Below are the band gaps of 11 crystals of space group I-42d. They were calculated with GPAW 26.7.0, using LDA. Structural relaxation had been done earlier with HSE06, and those structures were used as input. The mean atomic mass required no calculation. It was determined from the formula of each crystal.

<table>
<tr><th>crystal</th><th>mean atomic mass (u)</th><th>band gap (eV)</th></tr>
<tr><td>MgSiP2</td><td>28.58</td><td>1.2</td></tr>
<tr><td>Zn2SiO4</td><td>31.83</td><td>2.7</td></tr>
<tr><td>Zn2GeO4</td><td>38.20</td><td>1.9</td></tr>
<tr><td>ZnSiP2</td><td>38.85</td><td>1.2</td></tr>
<tr><td>CdSiP2</td><td>50.61</td><td>1.2</td></tr>
<tr><td>AgGaS2</td><td>60.43</td><td>0.9</td></tr>
<tr><td>ZnSiAs2</td><td>60.83</td><td>1.0</td></tr>
<tr><td>ZnSnP2</td><td>61.51</td><td>0.6</td></tr>
<tr><td>MgPbP2</td><td>73.36</td><td>0.4</td></tr>
<tr><td>ZnSnAs2</td><td>83.48</td><td>0.0</td></tr>
<tr><td>GaCuTe2</td><td>97.12</td><td>0.2</td></tr>
</table>

- The calculated band gap was largest for Zn2SiO4 (2.7 eV) and smallest for ZnSnAs2 (0.0 eV).
- As a tendency, the band gap was smaller for crystals with a higher mean atomic mass.
- Against this tendency, the band gap of Zn2GeO4 (1.9 eV) was larger than that of MgSiP2 (1.2 eV), even though its mean atomic mass was higher (38.20 u against 28.58 u).
- Averaged over the 5 crystals that contain silicon, the band gap was 1.5 eV. For the remaining crystals the mean was 0.7 eV.